Table of minimum direct gaps for crystals of four elements

Listed here are 15 crystals of four elements with their minimum direct gaps, as calculated with mBJ in VASP. The structures used here had been relaxed beforehand with PBE, not with the method of the calculations themselves. The column of mean atomic mass needs no calculation, since the formula fixes it.

```
crystal             minimum direct gap (eV)  mean atomic mass (u)
Ag6MoSiO8 (R3)                        1.942                    56
AlIn2Cu3O6 (C2/m)                     0.906                    45
YAlIn2N4 (I-42m)                      2.418                    50
AlGaCu2S4 (I-4)                       1.711                    44
Si2GeSn3Se12 (P1)                     1.496                    80
NaYZr2O6 (Amm2)                       5.271                    39
Ge6Te3Se2S (C2/m)                     0.501                    84
GeSnTeS (Cm)                          0.756                    88
Sr2ZrTiO6 (P4/mmm)                    3.147                    41
Mg2SiGeO6 (Cm)                        4.944                    25
LiZr2SbO6 (P4/mmm)                    3.123                    41
YSc2InN4 (R3m)                        2.431                    44
SiGeSn2O8 (C2/m)                      2.689                    39
TaNbAg2O6 (R3)                        2.144                    59
ZrAg2PbTe4 (Cmm2)                     1.401                   128
```

I find the largest minimum direct gap for NaYZr2O6 and the smallest for Ge6Te3Se2S, at 5.271 eV and 0.501 eV respectively. A larger minimum direct gap mostly goes with a lower mean atomic mass in this table. The mean atomic mass of TaNbAg2O6 is higher than that of AlIn2Cu3O6 (59 u against 45 u), even though TaNbAg2O6 has the larger minimum direct gap (2.144 eV against 0.906 eV). I compared the 3 crystals that contain tellurium with the remainder. Their mean minimum direct gap is 0.886 eV, that of the others 2.685 eV.